## Formation energy, volume per atom and density of crystals that contain indium, computed values

The table below lists the formation energy, volume per atom and density of 16 crystals that contain indium, all calculated with PET-OMat-S+D3(BJ) in UPET 0.3.1.

```
crystal             formation energy (eV/atom)  volume per atom (Å³)  density (g/cm³)
Y2InN3 (P-3m1)                           −1.27                  13.8            6.715
YSc6InN8 (C2/m)                          −1.79                  11.8            5.135
Ga5InN6 (P3m1)                           −0.48                  12.2            6.218
In2AgAuS4 (P222_1)                       −0.41                  24.1            5.713
ScAlIn2N4 (Cm)                           −0.79                  13.9            5.330
InCuSeS (P1)                             −0.43                  22.6            5.327
In2AsN (Pmn2_1)                           0.04                  21.1            6.256
RbInBr4 (P2_1/c)                         −1.40                  34.4            4.179
GaIn5P6 (P3m1)                           −0.21                  24.7            4.655
Ga3InSe4 (P3m1)                          −0.52                  25.6            5.187
In2BN3 (Cmc2_1)                          −0.27                  11.4            6.834
Ga3InSe3S (P3m1)                         −0.55                  24.8            4.969
In2SeS (Pm)                              −0.54                  27.9            5.060
AlGaIn2AsN3 (Amm2)                       −0.16                  16.0            5.747
GaInSe2 (P-3m1)                          −0.50                  27.0            5.267
Ga3In3SbP5 (P31m)                        −0.23                  24.1            4.766
```

- The volume per atom and the density tend to move in opposite directions: where the volume per atom is larger, the density is mostly lower.
- This is not without exceptions. In2AgAuS4, whose volume per atom of 24.1 Å³ is larger than that of YSc6InN8 (11.8 Å³), has a density of 5.713 g/cm³, which is higher than the 5.135 g/cm³ of YSc6InN8.
- The higher density of In2AgAuS4 compared with YSc6InN8, despite its larger volume per atom, follows from its heavier atoms: the mean atomic mass is 83 u for In2AgAuS4 and 37 u for YSc6InN8. Since density is mean atomic mass over volume per atom, the heavier atoms outweigh the extra room they take up.